Table of ionisation energy and minimum direct gap for films that contain aluminium

This table holds ionisation energy and minimum direct gap for 12 films that contain aluminium. The values come from HSE06@PBE calculations run in GPAW 26.7.0. All structures used here come from a prior relaxation with PBEsol.

```
crystal             crystal structure                    film  ionisation energy (eV)  minimum direct gap (eV)
KAlTe2(101)                    I4/mcm                   8.0 Å                   5.189                      2.9
GaAlSb2(11-20)                   P3m1                   4.3 Å                   5.519                      2.0
AlGa2In3As3P3(010)                 Cm                   6.1 Å                   5.578                      1.1
Y2Al3Ga5N10(110)                    –  10 Å, Y at the surface                   5.590                      1.8
Al4GaAs5(010)                    Imm2                  10.1 Å                   5.597                      2.1
InAlN2(11-20)                    P3m1                   6.6 Å                   6.201                      2.2
Al2GaN3(010)                     Imm2                  14.1 Å                   6.556                      3.8
GaAlN2(11-20)                    P3m1                   7.9 Å                   6.591                      3.4
LiAlS2(11-20)                    P3m1                   5.6 Å                   7.090                      4.1
AlInO3(11-20)                     R3c                   5.2 Å                   7.650                      3.1
Al2O3(100)                       C2/m                  11.5 Å                   8.287                      6.4
TaAlO4(100)                      C2/m                   5.8 Å                   8.914                      6.3
```

- TaAlO4(100) tops the table in ionisation energy with 8.914 eV, while KAlTe2(101) comes last with 5.189 eV.
- In most pairs, the crystal with the higher ionisation energy also has the larger minimum direct gap.
- An exception appears with Y2Al3Ga5N10(110) (ionisation energy 5.590 eV, minimum direct gap 1.8 eV) and KAlTe2(101) (ionisation energy 5.189 eV, minimum direct gap 2.9 eV): the crystal with the higher ionisation energy, Y2Al3Ga5N10(110), has the smaller minimum direct gap.